Calculated Poisson's ratio, elastic constant C33, elastic constant C12 and elastic constant C13 for 17 crystals of two elements. Method: rev-vdW-DF2. Code: VASP.

```
crystal           Poisson's ratio  C33 (GPa)  C12 (GPa)  C13 (GPa)
CdO (wurtzite)              0.424      101.8         97       85.2
CdSe (NiAs type)            0.412      109.9         56       48.2
HgF (I4/mmm)                0.353      171.9         29       44.9
GaP (P6_3/mmc)              0.322       16.0         97        2.0
CoI2 (CdI2 type)            0.302       25.8         35       14.5
NiCl2 (R-3m)                0.277       33.0         29       11.1
SnSe2 (R-3m)                0.269       22.6         25       12.9
GeS2 (P4_2/nmc)             0.263       27.6         −1       14.0
WO2 (R3m)                   0.258       54.8        175       13.0
TiS2 (P6_3mc)               0.256       41.1         25       12.8
AlN (wurtzite)              0.243      361.9        132       99.3
PdO2 (CdI2 type)            0.240       43.2         83       29.9
MoSe2 (P6_3/mmc)            0.213       50.1         42       12.0
WSe2 (R3m)                  0.212       44.6         39       14.2
WTe2 (R3m)                  0.205       40.8         27       14.6
VS2 (CdI2 type)             0.200       48.3         31       17.5
MoTe2 (P6_3/mmc)            0.194       46.7         31       12.2
```

- In this table, Poisson's ratio does not track elastic constant C13 in any visible way.
- Close in elastic constant C13, not in Poisson's ratio. CoI2: 14.5 GPa and 0.302. WTe2: 14.6 GPa and 0.205.
- The Poisson's ratio of CdO is the highest here, 0.424. That of MoTe2 is the lowest, 0.194.